Calculations with HSE06@PBE in GPAW 26.7.0 gave the ionisation energy, electron affinity and band gap of 10 sheets that contain oxygen, which are listed in the table. Before these calculations, all structures were relaxed with PBE+D3(BJ).

| crystal | form | ionisation energy (eV) | electron affinity (eV) | band gap (eV) |
|---|---|---|---|---|
| Ge2CO2 | 2 layers | 8.5 | 5.56 | 2.905 |
| WMoO4 | 2 layers | 6.7 | 4.98 | 1.757 |
| Si2CO2 | 3 layers | 7.9 | 3.98 | 3.953 |
| Hg3B2O6 | 2 layers | 7.9 | 3.28 | 4.625 |
| TeO2 | 2 layers | 6.6 | 3.24 | 3.397 |
| SnO | 3 layers | 5.6 | 3.12 | 2.470 |
| CaCdH4O4 | single layer | 5.9 | 1.46 | 4.442 |
| Li4I2O | single layer | 6.7 | 1.22 | 5.441 |
| AlHO2 | single layer | 7.0 | 1.12 | 5.888 |
| CaH2O2 | 2 layers | 6.2 | 0.90 | 5.347 |

At the two ends of the range of electron affinity stood Ge2CO2 with 5.56 eV and CaH2O2 with 0.90 eV. In most pairs of crystals, the one with the larger band gap had the smaller electron affinity.

Not every pair followed it. Si2CO2 had a larger band gap than SnO (3.953 eV against 2.470 eV), but an electron affinity of 3.98 eV, which was larger than the 3.12 eV of SnO. Of the crystals in the table, 3 contain hydrogen. Their mean electron affinity was 1.16 eV, against 3.63 eV for the others.